We calculated the Fermi velocity and elastic constant C11 of 7 crystals of two elements with vdW-DF-cx, using VASP, and collect the values below.

```
crystal	mean Fermi velocity (×10⁵ m/s)	C11 (GPa)
FeMo (CsCl type)	3.6	275.1
VC (rock salt)	4.7	695.8
CoO (rock salt)	1.4	218.7
MoSb (CsCl type)	4.9	306.7
ZrRu (CsCl type)	6.3	353.8
FePd (CsCl type)	2.8	126.7
NbC (rock salt)	7.9	694.5
```

The elastic constant C11 is highest for VC at 695.8 GPa and lowest for FePd at 126.7 GPa. Crystals with a higher Fermi velocity mostly have a higher elastic constant C11 as well. An exception appears between ZrRu (Fermi velocity 6.3 ×10⁵ m/s, elastic constant C11 353.8 GPa) and VC (Fermi velocity 4.7 ×10⁵ m/s, elastic constant C11 695.8 GPa). The Fermi velocity is higher for ZrRu, but its elastic constant C11 is lower. Among the 3 crystals that have the rock-salt structure, the elastic constant C11 averages 536.3 GPa. Outside this group the average is 265.6 GPa.